For 13 crystals of space group P3m1, the minimum direct gaps are given in the following table. The values were obtained from calculations with LDA (VWN) in FLEUR MaX-R8.1. For the relaxation of the crystal structures, which was done before these calculations, PBEsol had been used. The mean atomic mass in the table is not a result of the calculations. It follows directly from the formula.

```json
[
  {"crystal": "HgSnS2", "minimum direct gap (eV)": 0.99, "mean atomic mass (u)": 95.9},
  {"crystal": "ZnCd2Se3", "minimum direct gap (eV)": 0.40, "mean atomic mass (u)": 87.9},
  {"crystal": "Al2GaSb3", "minimum direct gap (eV)": 0.37, "mean atomic mass (u)": 81.5},
  {"crystal": "MgCdTeS", "minimum direct gap (eV)": 0.45, "mean atomic mass (u)": 74.1},
  {"crystal": "MgCdSe2", "minimum direct gap (eV)": 1.16, "mean atomic mass (u)": 73.7},
  {"crystal": "MgZnHgS3", "minimum direct gap (eV)": 0.78, "mean atomic mass (u)": 64.4},
  {"crystal": "AlInAsP", "minimum direct gap (eV)": 1.04, "mean atomic mass (u)": 61.9},
  {"crystal": "Ga2AsP", "minimum direct gap (eV)": 0.81, "mean atomic mass (u)": 61.3},
  {"crystal": "BaAlGeH", "minimum direct gap (eV)": 1.17, "mean atomic mass (u)": 59.5},
  {"crystal": "Al2InAs2P", "minimum direct gap (eV)": 0.80, "mean atomic mass (u)": 58.3},
  {"crystal": "AlGa2P3", "minimum direct gap (eV)": 1.77, "mean atomic mass (u)": 43.2},
  {"crystal": "Al6AsP5", "minimum direct gap (eV)": 2.14, "mean atomic mass (u)": 32.6},
  {"crystal": "ScAlN2", "minimum direct gap (eV)": 3.17, "mean atomic mass (u)": 25.0}
]
```

The smallest minimum direct gap in this set, 0.37 eV, belongs to Al2GaSb3, and the largest minimum direct gap, 3.17 eV, belongs to ScAlN2. When the crystals are compared in pairs, the one with the larger minimum direct gap usually has the lower mean atomic mass.

An exception to this tendency is formed by MgCdSe2 and Al2InAs2P. The minimum direct gap of MgCdSe2 is larger (1.16 eV against 0.80 eV), yet its mean atomic mass (73.7 u) is higher than that of Al2InAs2P (58.3 u). A mean minimum direct gap of 1.49 eV is found for the 7 crystals that contain aluminium, and one of 0.77 eV for all the others.